**Computed maximum atomic spin moment and gap between filled and empty levels for a set of point defects in crystals that contain nitrogen**

For 6 point defects in crystals that contain nitrogen, the maximum atomic spin moment and gap between filled and empty levels were calculated with vdW-DF-C09, using SIESTA 5.4.2. The results are gathered in the table below. Before these calculations, the structures had been relaxed with another method, PBE.

```
crystal  crystal structure                                      defect  max. spin moment of an atom (μB)  gap between filled and empty levels (eV)
Ge2N2O              Cmc2_1                Ge vacancy, cell of 29 atoms                              0.90                                      0.13
Sn3N4                Fd-3m  Sn vacancy (6-fold site), cell of 27 atoms                              0.53                                      0.00
BN                       –            C-doped, sheet, cell of 32 atoms                              0.45                                      0.50
Si2GeN4                 Pm                   S-doped, cell of 28 atoms                              0.34                                      0.03
AlBN2                 P3m1                  Pb-doped, cell of 36 atoms                              0.32                                      0.15
SiGeN2O                 Cm                   B-doped, cell of 30 atoms                              0.26                                      0.09
```

The gap between filled and empty levels and the maximum atomic spin moment seem to vary independently of each other in this table. Of all the crystals listed, the Ge vacancy in Ge2N2O has the largest maximum atomic spin moment, at 0.90 μB. The smallest maximum atomic spin moment belongs to B-doped SiGeN2O, at 0.26 μB.